For 9 crystals of space group P6_3/mmc that contain tin, we calculated the densities of states near the Fermi level with PBE as implemented in FLEUR. The crystal structures had been relaxed beforehand with a different method, PBEsol. The column for mean atomic mass is derived from the formula, not from the calculations.

```
crystal  DOS within 0.2 eV of the Fermi level (states/eV per atom)  mean atomic mass (u)
Ta3Sn                                                         1.08                165.39
Ti3Sn                                                         1.02                 65.58
FeMoSn                                                        0.79                 90.17
YZnSn                                                         0.45                 91.00
Zr2SnC                                                        0.39                 78.29
Pt2Sn3                                                        0.33                149.26
Au2Sn                                                         0.31                170.88
Cu3Sn                                                         0.26                 77.34
Sn                                                            0.04                118.71
```

The highest density of states near the Fermi level in the table belongs to Ta3Sn, at 1.08 states/eV per atom, and the lowest density of states near the Fermi level to Sn, at 0.04 states/eV per atom. For these crystals, knowing the mean atomic mass says little about the density of states near the Fermi level.